**Crystals that contain tellurium: calculated volume per atom and minimum direct gap**

Below are the volume per atom and minimum direct gap for 10 crystals that contain tellurium. All values come from PBEsol calculations that I ran in GPAW.

| crystal | volume per atom (Å³) | minimum direct gap (eV) |
|---|---|---|
| Ge3PbTe2Se2 (C2/m) | 25.27 | 0.206 |
| Zn4TeSe3 (Pmm2) | 23.64 | 0.937 |
| Zn6Te3SeS2 (P31m) | 23.91 | 0.341 |
| Ge3Sn2Te3S2 (Cm) | 25.11 | 0.219 |
| AlGaTeS2 (Pmm2) | 25.16 | 2.271 |
| LiGaTeS (R3m) | 24.82 | 1.432 |
| Sc3SbTe3Se3 (Cm) | 26.94 | 0.645 |
| Cd4TeSeS2 (Amm2) | 27.60 | 0.283 |
| Mg5TeS4 (I4/m) | 19.08 | 2.165 |
| MgZnTe2 (Cm) | 30.52 | 1.520 |

The volume per atom ranges from 19.08 Å³ for Mg5TeS4 to 30.52 Å³ for MgZnTe2. Volume per atom and minimum direct gap do not appear to be related in any obvious way here.